Here we collect 12 crystals that contain aluminium together with their maximum zone-centre phonon frequency without LO shift, longitudinal speed of sound, mean nearest-neighbour distance and density of states near the Fermi level. Every value was calculated with r2SCAN, using the unnamed code.

\begin{tabular}{lrrrrr}
\hline
crystal & structure & max. phonon at Γ, no LO shift (cm⁻¹) & longitudinal speed of sound (km/s) & mean nearest-neighbour distance (Å) & DOS within 0.2 eV of the Fermi level (states/eV per atom) \\
\hline
Al3CuAg & P3m1 & 340.47 & 5.49 & 2.50 & 0.24 \\
TaAl2Ru3 & P4/mmm & 382.95 & 6.23 & 2.63 & 0.31 \\
Li2TiAl & Heusler & 477.62 & 7.16 & 2.67 & 0.55 \\
AlAgPtRu & F-43m & 250.80 & 4.79 & 2.68 & 0.85 \\
Al5RhW2 & P4/mmm & 380.03 & 5.83 & 2.69 & 0.59 \\
NbAl3 & I4/mmm & 365.81 & 7.96 & 2.71 & 0.11 \\
Ta3AlRu2 & P4/mmm & 290.92 & 4.96 & 2.75 & 0.60 \\
TiAl2Rh & P4/mmm & 395.16 & 6.65 & 2.75 & 0.68 \\
Ti2TaAl5 & P4/mmm & 342.16 & 6.73 & 2.77 & 0.47 \\
AlAg & WC type & 259.65 & 4.79 & 2.78 & 0.21 \\
Sc2AlCo & P4/mmm & 291.35 & 6.04 & 2.79 & 0.46 \\
TiAl3 & Cu3Au type & 360.30 & 8.01 & 2.80 & 0.54 \\
\hline
\end{tabular}

Averaged over the 3 crystals that contain silver, the longitudinal speed of sound is 5.02 km/s, compared with 6.62 km/s for the remaining crystals. As a rule of thumb, a higher longitudinal speed of sound goes with a higher maximum zone-centre phonon frequency without LO shift in this table, with some exceptions. TiAl3 and TiAl2Rh go against this. Although TiAl3 has the higher longitudinal speed of sound of the two (8.01 km/s and 6.65 km/s), its maximum zone-centre phonon frequency without LO shift of 360.30 cm⁻¹ is lower than the 395.16 cm⁻¹ of TiAl2Rh.